### Crystals of space group Pm-3 that contain tungsten: calculated mean nearest-neighbour distance, elastic constant C44, elastic constant C12 and shear modulus

The table below summarises the mean nearest-neighbour distance, elastic constant C44, elastic constant C12 and shear modulus of 7 crystals of space group Pm-3 that contain tungsten. All values were obtained from PET-OMat-S calculations performed in UPET.

| crystal | mean nearest-neighbour distance (Å) | C44 (GPa) | C12 (GPa) | shear modulus (GPa) |
|---|---|---|---|---|
| CoPtW6 | 2.54 | 65.5 | 171 | 96.47 |
| CoIrW6 | 2.54 | 81.3 | 158 | 113.19 |
| ZnNiW6 | 2.55 | 57.8 | 151 | 85.88 |
| CuPtW6 | 2.55 | 52.3 | 149 | 88.02 |
| AlPtW6 | 2.56 | 80.7 | 144 | 108.21 |
| AlGaW6 | 2.57 | 91.0 | 141 | 115.82 |
| AgPtW6 | 2.60 | 15.3 | 145 | 50.56 |

In broad terms, the elastic constant C12 tends to be lower where the mean nearest-neighbour distance is larger. AgPtW6 and AlPtW6 run counter to this tendency. The mean nearest-neighbour distance of AgPtW6 (2.60 Å) exceeds that of AlPtW6 (2.56 Å), whereas the elastic constant C12 of AgPtW6 (145 GPa) is higher than that of AlPtW6 (144 GPa).